In the table, 11 crystals that contain nickel are listed together with their density and volume per atom, obtained from SevenNet-0 calculations performed in SevenNet 0.13.0. The mean atomic mass in the table is not a calculated result but follows from the chemical formula.

<table>
<tr><th>crystal</th><th>structure</th><th>mean atomic mass (u)</th><th>density (g/cm³)</th><th>volume per atom (Å³)</th></tr>
<tr><td>NiBi2</td><td>C2/m</td><td>158.88</td><td>11.02</td><td>23.94</td></tr>
<tr><td>Ti3TaAl6Ni2</td><td>P2/m</td><td>50.32</td><td>5.57</td><td>15.01</td></tr>
<tr><td>Ni2Pt12Ru</td><td>I4/m</td><td>170.63</td><td>18.92</td><td>14.98</td></tr>
<tr><td>NiAgF4</td><td>Cmmm</td><td>40.43</td><td>4.95</td><td>13.56</td></tr>
<tr><td>Al4NiIr2Ru</td><td>Cmmm</td><td>81.52</td><td>10.17</td><td>13.31</td></tr>
<tr><td>Al6CoNi3Rh2</td><td>Pmm2</td><td>50.23</td><td>6.63</td><td>12.58</td></tr>
<tr><td>CoNiCuRh</td><td>Pmm2</td><td>71.02</td><td>9.75</td><td>12.10</td></tr>
<tr><td>Al4CoNi3</td><td>Im-3m</td><td>42.87</td><td>5.96</td><td>11.94</td></tr>
<tr><td>FeNi</td><td>C2/m</td><td>57.27</td><td>8.54</td><td>11.14</td></tr>
<tr><td>YNiO3</td><td>Pnma</td><td>39.12</td><td>5.87</td><td>11.06</td></tr>
<tr><td>NiP2O6</td><td>P-31m</td><td>24.07</td><td>4.48</td><td>8.92</td></tr>
</table>

Of the crystals listed, NiBi2 has the largest volume per atom, 23.94 Å³, and NiP2O6 has the smallest volume per atom, 8.92 Å³. A broad positive relation between volume per atom and mean atomic mass is observed: a larger volume per atom mostly goes with a higher mean atomic mass. This does not hold for NiAgF4 compared with FeNi. With a larger volume per atom, 13.56 Å³ versus 11.14 Å³, NiAgF4 nonetheless has a lower mean atomic mass, 40.43 u versus 57.27 u. Ti3TaAl6Ni2 and Al4NiIr2Ru likewise depart from the tendency. The volume per atom of Ti3TaAl6Ni2 is larger (15.01 Å³ versus 13.31 Å³), but its mean atomic mass of 50.32 u is lower than the 81.52 u obtained for Al4NiIr2Ru.